## Formation energy, minimum optical phonon frequency and maximum zone-centre phonon frequency without LO shift of crystals that contain tin

For 9 crystals that contain tin, we calculated the formation energy, minimum optical phonon frequency and maximum zone-centre phonon frequency without LO shift with MACE-MPA-0+D3(BJ) as implemented in MACE.

| crystal | structure | formation energy (eV/atom) | min. optical phonon at Γ (cm⁻¹) | max. phonon at Γ, no LO shift (cm⁻¹) |
|---|---|---|---|---|
| TiSn3Se5S3 | P3m1 | -0.6231 | 15 | 319.2 |
| Mg2SnTe3 | Immm | -0.6409 | 54 | 199.3 |
| Ti2SnO6 | C222 | -2.5416 | -75 | 880.7 |
| Si2SnCO8 | Imm2 | -1.9206 | 72 | 2388.0 |
| SiGeSn2O8 | Cmmm | -2.0822 | 126 | 801.1 |
| SnSb2O6 | R3 | -1.4571 | 89 | 685.0 |
| ZrHf2SnS8 | I-42m | -1.2545 | 29 | 366.1 |
| Si2SnPbO8 | Imm2 | -2.0266 | -218 | 814.4 |
| Sn3N4 | P6_3/m | 0.1450 | -80 | 730.1 |

The formation energy mostly decreases as the maximum zone-centre phonon frequency without LO shift increases, so a higher maximum zone-centre phonon frequency without LO shift usually means a lower formation energy. A departure from this pattern appears for Si2SnCO8 and SiGeSn2O8. The maximum zone-centre phonon frequency without LO shift is higher for Si2SnCO8 (2388.0 cm⁻¹) than for SiGeSn2O8 (801.1 cm⁻¹), yet the formation energy is higher for Si2SnCO8 (-1.9206 eV/atom) than for SiGeSn2O8 (-2.0822 eV/atom).

Across the table, the formation energy spans from -2.5416 eV/atom for Ti2SnO6 up to 0.1450 eV/atom for Sn3N4. The mean formation energy is -2.0056 eV/atom among the 5 crystals that contain oxygen and -0.5934 eV/atom among the others. The table reports imaginary phonon frequencies with a negative sign. Any such frequency implies that the structure is not stable in this form. Not all crystals considered here are necessarily possible to make. Some exist only on paper, and calculations of this kind do not decide the question.